Calculated values: transverse speed of sound, longitudinal speed of sound and maximum zone-centre phonon frequency without LO shift of crystals of space group Amm2

This table covers 10 crystals of space group Amm2. For each it gives transverse speed of sound, longitudinal speed of sound and maximum zone-centre phonon frequency without LO shift, as calculated with PET-OMAD-S using UPET.

| crystal | transverse speed of sound (km/s) | longitudinal speed of sound (km/s) | max. phonon at Γ, no LO shift (cm⁻¹) |
|---|---|---|---|
| Ti10SiGe5 | 3.51 | 6.23 | 398.75 |
| Ta5NbC3N3 | 3.50 | 6.18 | 771.25 |
| ZrWSi3Ge | 3.51 | 6.05 | 341.82 |
| HfTa3Si8 | 2.86 | 5.37 | 461.83 |
| GaIn3AsN3 | 2.51 | 4.99 | 525.05 |
| Zr3Ru2WSi3 | 3.36 | 6.04 | 411.21 |
| La2AlSi | 2.03 | 4.10 | 326.44 |
| Cu8SbAs3 | 1.86 | 4.27 | 235.54 |
| Nb3B2C | 4.12 | 7.32 | 1044.80 |
| Ca2GaGe | 2.90 | 4.79 | 214.03 |

A higher longitudinal speed of sound goes with a higher maximum zone-centre phonon frequency without LO shift in most cases here. Not every pair fits. For Ti10SiGe5 the longitudinal speed of sound is 6.23 km/s, for GaIn3AsN3 it is 4.99 km/s, so Ti10SiGe5 has the higher longitudinal speed of sound. Its maximum zone-centre phonon frequency without LO shift, 398.75 cm⁻¹, is still lower than that of GaIn3AsN3, 525.05 cm⁻¹. For longitudinal speed of sound, Ti10SiGe5 and Ta5NbC3N3 are close, at 6.23 km/s and 6.18 km/s. For maximum zone-centre phonon frequency without LO shift they are far apart, at 398.75 cm⁻¹ and 771.25 cm⁻¹.